This table collects calculated surface energy and mean nearest-neighbour distance for 13 films that contain niobium, obtained with PET-OMat-S as implemented in UPET.

| crystal | crystal structure | film | surface energy (J/m²) | mean nearest-neighbour distance (Å) |
|---|---|---|---|---|
| TiNbGe2(010) | Cmmm | 4.7 Å | 0.8 | 2.637 |
| Nb2VCN2(110) | I4/mmm | 8.6 Å | 1.1 | 2.090 |
| NbAl(11-20) | WC type | 7.3 Å | 1.7 | 2.783 |
| NbMn(010) | Cmmm | 13.4 Å | 1.8 | 2.560 |
| NbMn2Al(110) | Heusler | 4.2 Å | 2.0 | 2.527 |
| TaNb3(110) | Fm-3m | 6.9 Å | 2.1 | 2.793 |
| Nb3V(100) | Pmma | 9.6 Å | 2.2 | 2.642 |
| TaNbN2(11-20) | P-6m2 | 6.0 Å | 2.2 | 2.088 |
| Hf2NbN3(001) | Immm | 9.5 Å | 2.3 | 2.168 |
| TaNbC2(11-20) | P-6m2 | 6.1 Å | 2.3 | 2.120 |
| TaNbP2(010) | Cm | 6.6 Å | 2.6 | 2.465 |
| NbIrSi(001) | Pnma | 10.9 Å | 2.6 | 2.495 |
| NbW2(010) | Fmmm | 11.4 Å | 2.9 | 2.730 |

For mean nearest-neighbour distance, the extremes are TaNb3(110) with 2.793 Å and TaNbN2(11-20) with 2.088 Å. The surface energy and the mean nearest-neighbour distance show no clear relation in this table.